Crystals of space group Imm2 compared by Drude plasma energy, lattice parameter b, bulk modulus and shear modulus

Calculations with PBEsol in the unnamed plane-wave code give the Drude plasma energy, lattice parameter b, bulk modulus and shear modulus shown here. The set holds 9 crystals of space group Imm2.

```
crystal    Drude plasma energy (eV)   b (Å)  bulk modulus (GPa)  shear modulus (GPa)
Ti2NbMoN2                     2.967  4.2367              193.08                 72.8
Ti2VMoN2                      2.971  4.1887              212.83                 99.3
Ti2RuMoN2                     3.077  4.1826              259.48                126.3
ZrHf2CN2                      7.074  4.5520              266.03                182.4
TiTaSiC3                      5.309  4.3593              280.29                175.6
ZrTiVN3                       5.431  4.3151              283.36                149.3
HfTaVC3                       5.080  4.4226              296.03                209.2
TiTaVC3                       5.347  4.3038              308.48                218.4
TiTaWC3                       6.625  4.3548              336.06                225.4
```

There is a tendency here. Crystals with a higher Drude plasma energy mostly show a higher shear modulus too. ZrTiVN3 goes against this. Its Drude plasma energy is higher than that of HfTaVC3, 5.431 eV against 5.080 eV. Yet its shear modulus is lower: 149.3 GPa against 209.2 GPa. The highest Drude plasma energy belongs to ZrHf2CN2 (7.074 eV). The lowest Drude plasma energy belongs to Ti2NbMoN2 (2.967 eV). Of the crystals listed, 3 contain molybdenum. On average their Drude plasma energy is 3.005 eV, against 5.811 eV for the rest.